### Product of resistivity and mean free path and maximum zone-centre phonon frequency without LO shift of crystals of two elements

Calculations with r2SCAN, run in the unnamed plane-wave code, provide the product of resistivity and mean free path and maximum zone-centre phonon frequency without LO shift of the 15 crystals of two elements listed below.

| crystal | resistivity × mean free path (×10⁻¹⁶ Ω m²) | max. phonon at Γ, no LO shift (cm⁻¹) |
|---|---|---|
| CsO2 (I4/mmm) | 14.63 | 1207.5 |
| HfN (rock salt) | 6.58 | 492.9 |
| CaSi2 (R-3m) | 49.76 | 425.0 |
| Al3W2 (I4/mmm) | 13.44 | 365.4 |
| VMo3 (Immm) | 7.88 | 288.5 |
| Ni4Mo (I4/m) | 10.89 | 261.3 |
| NbW2 (CdI2 type) | 8.38 | 239.6 |
| RhSn (NiAs type) | 11.52 | 205.7 |
| ZrTe (NiAs type) | 33.30 | 189.9 |
| PtRh2 (Immm) | 3.46 | 188.4 |
| HfZn3 (Fm-3m) | 16.85 | 188.4 |
| TiPt3 (Cu3Au type) | 35.79 | 171.0 |
| In2Pt (antifluorite) | 9.58 | 136.5 |
| LaZn (CsCl type) | 12.10 | 116.5 |
| YAu (CsCl type) | 12.21 | 99.9 |

The values of the product of resistivity and mean free path and the maximum zone-centre phonon frequency without LO shift vary independently of each other in this table, as far as can be seen. Of all the entries, CsO2 shows the highest maximum zone-centre phonon frequency without LO shift (1207.5 cm⁻¹) and YAu the lowest (99.9 cm⁻¹).